## Density, lattice parameter a and minimum optical phonon frequency for a set of crystals with the half-Heusler structure

For 11 crystals with the half-Heusler structure I computed density, lattice parameter a and minimum optical phonon frequency at the r2SCAN level in the unnamed plane-wave code. The table gives the values.

```
crystal  density (g/cm³)   a (Å)  min. optical phonon at Γ (cm⁻¹)
GdPtSb              10.8  6.6295                           115.62
NiPbC                9.9  5.7060                          −183.23
FeNiSb               7.9  5.8434                           179.11
PdGeAs               7.6  6.0663                           116.29
NiRuSi               7.6  5.4706                           224.77
HfRhP                9.9  5.9311                           209.92
TaNiSi              10.0  5.6295                           237.46
RbAgSe               4.8  7.2159                            16.92
MnPtSn              10.2  6.2065                           157.12
VRuSi                6.5  5.6834                           192.54
PdWSi               10.5  5.8617                           163.75
```

The lattice parameter a and the minimum optical phonon frequency tend to move in opposite directions: a larger lattice parameter a usually comes with a lower minimum optical phonon frequency. MnPtSn and NiPbC are an exception. MnPtSn has the larger lattice parameter a (6.2065 Å against 5.7060 Å). Yet its minimum optical phonon frequency is higher, at 157.12 cm⁻¹ against −183.23 cm⁻¹. Another exception concerns HfRhP and FeNiSb: HfRhP has the larger lattice parameter a (5.9311 Å against 5.8434 Å), yet its minimum optical phonon frequency is higher than that of FeNiSb (209.92 cm⁻¹ against 179.11 cm⁻¹). I find the largest lattice parameter a for RbAgSe (7.2159 Å) and the smallest for NiRuSi (5.4706 Å). Among the entries, 4 crystals contain silicon. Their mean lattice parameter a comes to 5.6613 Å, while the remaining crystals give 6.2284 Å. A negative entry in the table of phonon frequencies marks an imaginary frequency. I take it as a sign that the structure is unstable in the form I computed.